We calculated density and volume per atom for 17 crystals of three elements with SevenNet-l3i5, using SevenNet 0.13.0, and put the results in the table below. The mean atomic mass follows directly from the chemical formula, so no calculation was needed for it.

| crystal | structure | mean atomic mass (u) | density (g/cm³) | volume per atom (Å³) |
|---|---|---|---|---|
| Zr2CN | P4/mmm | 52.12 | 6.773 | 12.8 |
| La3ScO6 | P3m1 | 55.77 | 6.032 | 15.4 |
| Zn2In2O5 | P6_3/mmc | 48.93 | 6.032 | 13.5 |
| FeCoCu | P3m1 | 59.44 | 8.861 | 11.1 |
| W3MoO12 | P4 | 52.47 | 6.056 | 14.4 |
| CsAuBr3 | I4/mmm | 113.92 | 5.170 | 36.6 |
| Ba3Cr2O8 | R-3m | 49.54 | 5.009 | 16.4 |
| RuMoN2 | P3m1 | 56.26 | 8.864 | 10.5 |
| WMoO6 | P4/n | 46.97 | 5.411 | 14.4 |
| Co2PtIr | I-4m2 | 126.29 | 16.084 | 13.0 |
| AlPO4 | P6_3mc | 20.33 | 1.891 | 17.8 |
| Ta2WMo3 | Amm2 | 138.93 | 13.805 | 16.7 |
| HfVN2 | Ama2 | 64.36 | 10.241 | 10.4 |
| ZrTiN2 | P-3m1 | 41.78 | 6.074 | 11.4 |
| AgPbF6 | P-1 | 53.63 | 4.730 | 18.8 |
| BiFeO3 | R3m | 62.56 | 7.748 | 13.4 |
| BaSnF6 | R-3m | 46.25 | 4.817 | 15.9 |

- Crystals with a higher density mostly have a smaller volume per atom.
- It doesn't hold for Ta2WMo3 compared with Zn2In2O5. Its density is higher (13.805 g/cm³ against 6.032 g/cm³), yet its volume per atom, at 16.7 Å³, is larger than that of Zn2In2O5, at 13.5 Å³.
- So Ta2WMo3 has more volume per atom than Zn2In2O5 and is still denser. The reason is mass: on average its atoms weigh 138.93 u, against 48.93 u for Zn2In2O5.
- Of the crystals listed, 4 contain nitrogen. Their volume per atom averages 11.3 Å³, against 16.7 Å³ for the remaining ones.